Density of states near the Fermi level and Fermi velocity of crystals that contain platinum, a worked exercise

For this exercise we take 7 crystals that contain platinum and tabulate their density of states near the Fermi level and Fermi velocity. Every value was calculated with RPBE, using the unnamed plane-wave code. The crystal structures had been relaxed beforehand with PBE.

\begin{tabular}{lrrr}
\hline
crystal & structure & DOS within 0.2 eV of the Fermi level (states/eV per atom) & mean Fermi velocity (×10⁵ m/s) \\
\hline
NiPtRu2 & C2/m & 1.503 & 2.987 \\
Fe2NiPt & C2/m & 0.847 & 3.165 \\
CoPtTe2 & P-3m1 & 0.753 & 4.061 \\
NiPtW2 & C2/m & 0.878 & 4.447 \\
NiPtTe2 & P-3m1 & 0.650 & 5.061 \\
PdPtTe2 & P-3m1 & 0.518 & 5.578 \\
MnPtTe2 & P-3m1 & 0.566 & 5.763 \\
\hline
\end{tabular}

Crystals with a higher Fermi velocity tend, on the whole, to have a lower density of states near the Fermi level. Compare NiPtW2 with Fe2NiPt: NiPtW2 has the higher Fermi velocity, 4.447 ×10⁵ m/s as against 3.165 ×10⁵ m/s, and yet its density of states near the Fermi level (0.878 states/eV per atom) is higher than that of Fe2NiPt (0.847 states/eV per atom). If we group together the 4 crystals that contain tellurium, their Fermi velocities average 5.116 ×10⁵ m/s. The other crystals average 3.533 ×10⁵ m/s. The Fermi velocity is highest for MnPtTe2 (5.763 ×10⁵ m/s) and lowest for NiPtRu2 (2.987 ×10⁵ m/s).